Using Elk with RPBE, we obtained the densities of states near the Fermi level of 8 crystals of space group P4/mmm, listed below. Before the calculations, the structures were relaxed using PBE. The mean atomic mass is set by the formula, not by the calculations.

\begin{tabular}{lrr}
\hline
crystal & mean atomic mass (u) & DOS within 0.2 eV of the Fermi level (states/eV per atom) \\
\hline
Al2NiRh & 53.9 & 0.439 \\
NbGaCo2 & 70.1 & 0.740 \\
Ti6PdPt & 73.6 & 1.715 \\
GaAgTeSe & 96.0 & 0.433 \\
GaInTeSe & 97.8 & 0.363 \\
Nb6PdPt & 107.4 & 1.049 \\
Ta6PdPt & 173.4 & 0.957 \\
PdPtW6 & 175.6 & 0.773 \\
\hline
\end{tabular}

The density of states near the Fermi level is highest for Ti6PdPt (1.715 states/eV per atom) and lowest for GaInTeSe (0.363 states/eV per atom). No clear trend links the mean atomic mass to the density of states near the Fermi level within this table.